For 7 crystals with the rock-salt structure, the density of states near the Fermi level, maximum zone-centre phonon frequency without LO shift, density and mean nearest-neighbour distance were calculated with PW91 in Quantum ESPRESSO 7.5 and are given in the table.

```
crystal  DOS within 0.2 eV of the Fermi level (states/eV per atom)  max. phonon at Γ, no LO shift (cm⁻¹)  density (g/cm³)  mean nearest-neighbour distance (Å)
TiN                                                           0.43                                   506             5.37                                2.123
TiC                                                           0.15                                   509             4.89                                2.167
YSb                                                           0.14                                   159             5.88                                3.099
HfC                                                           0.14                                   424            12.56                                2.326
YAs                                                           0.11                                   178             5.51                                2.911
YP                                                            0.10                                   240             4.37                                2.834
ScN                                                           0.02                                   285             4.27                                2.255
```

On the whole, as mean nearest-neighbour distance rises, maximum zone-centre phonon frequency without LO shift falls, with some departures. An exception: TiC, with mean nearest-neighbour distance 2.167 Å, has a maximum zone-centre phonon frequency without LO shift of 509 cm⁻¹, while TiN, with mean nearest-neighbour distance 2.123 Å, has 506 cm⁻¹. So TiC has the larger mean nearest-neighbour distance, but its maximum zone-centre phonon frequency without LO shift is higher. The largest mean nearest-neighbour distance in the table belongs to YSb (3.099 Å), the smallest to TiN (2.123 Å). Down the group, mean nearest-neighbour distance rises at each step: YP 2.834 Å, YAs 2.911 Å, YSb 3.099 Å. Remark: with PW91, volumes are usually a little above measured ones, and densities a little below.